# Maximum shift of a host atom, density of states near the Fermi level and outward shift of the neighbours of tin vacancies

The table lists the maximum shift of a host atom, density of states near the Fermi level and outward shift of the neighbours of 8 tin vacancies, all calculated with r2SCAN in the unnamed code.

```
crystal,crystal structure,defect,max. shift of a host atom (Å),DOS within 0.4 eV of the Fermi level (states/eV per atom),mean outward shift of neighbours (Å)
Si5Ge3Sn6,Cm,"Sn vacancy (site 6 of 6), cell of 27 atoms",2.499,0.23,-0.67
Sn,diamond,"Sn vacancy, cell of 31 atoms",0.523,0.30,-0.52
Ge3Sn,P3m1,"Sn vacancy, cell of 35 atoms",0.553,0.19,-0.44
AgSnBi,R-3m,"Sn vacancy, cell of 23 atoms",0.312,0.27,-0.17
CuAg11Sn4,Fmm2,"Sn vacancy (site 1 of 2), cell of 31 atoms",0.112,0.26,-0.05
Pt3Sn4,R-3m,"Sn vacancy (7-fold site), cell of 27 atoms",0.225,0.33,-0.04
Zr5CuSn3,P6_3/mcm,"Sn vacancy, cell of 35 atoms",0.126,0.82,-0.03
CuAu5Sn6,P-3m1,"Sn vacancy (site 3 of 3), cell of 35 atoms",0.078,0.34,0.02
```

At the top of the range in maximum shift of a host atom stands the Sn vacancy in Si5Ge3Sn6 with 2.499 Å. At the bottom stands the Sn vacancy in CuAu5Sn6 with 0.078 Å. On the whole, the maximum shift of a host atom falls as the outward shift of the neighbours rises: where the outward shift of the neighbours is larger, the maximum shift of a host atom is mostly smaller. One exception involves the Sn vacancy in Ge3Sn and the Sn vacancy in Sn. Although the Sn vacancy in Ge3Sn has the larger outward shift of the neighbours, with -0.44 Å against -0.52 Å, its maximum shift of a host atom of 0.553 Å is larger than that of the Sn vacancy in Sn, 0.523 Å. The 3 crystals that contain copper have a mean maximum shift of a host atom of 0.105 Å, the others one of 0.822 Å.